# Computed values of mean nearest-neighbour distance, density and formation energy for crystals that contain tantalum

Calculated values of the mean nearest-neighbour distance, density and formation energy are given below for 9 crystals that contain tantalum. They were obtained with SevenNet-0, using SevenNet.

| crystal | structure | mean nearest-neighbour distance (Å) | density (g/cm³) | formation energy (eV/atom) |
|---|---|---|---|---|
| TaAg3 | Cu3Au type | 2.94 | 11.64 | 0.4095 |
| TiTaW2 | Cmm2 | 2.71 | 14.82 | −0.1213 |
| Li2Ta3NbIn2N8 | C222 | 2.16 | 9.39 | −0.6535 |
| TaPbSe2 | P-6m2 | 2.73 | 9.09 | −0.6612 |
| TaInS2 | P-6m2 | 2.59 | 6.92 | −0.8902 |
| Ta4N5 | I4/m | 2.12 | 12.92 | −1.1512 |
| SrCaTa2O6 | Amm2 | 2.16 | 7.70 | −2.7663 |
| Sr2TaGaO6 | I4/m | 2.13 | 6.85 | −2.7946 |
| LaTaO4 | P2_1/c | 2.03 | 7.60 | −3.2972 |

In general, a higher formation energy is accompanied by a larger mean nearest-neighbour distance, although the relation is not strict. An exception is provided by Li2Ta3NbIn2N8 and TaInS2. The formation energy is higher for Li2Ta3NbIn2N8, at −0.6535 eV/atom compared with −0.8902 eV/atom, yet the mean nearest-neighbour distance of Li2Ta3NbIn2N8 is smaller, at 2.16 Å compared with 2.59 Å. Of all entries, the mean nearest-neighbour distance of TaAg3 is the largest, with 2.94 Å. The mean nearest-neighbour distance of LaTaO4 is the smallest, with 2.03 Å. The crystals Li2Ta3NbIn2N8 and TaPbSe2 have nearly the same formation energy (−0.6535 eV/atom and −0.6612 eV/atom), yet their mean nearest-neighbour distances differ clearly (2.16 Å and 2.73 Å).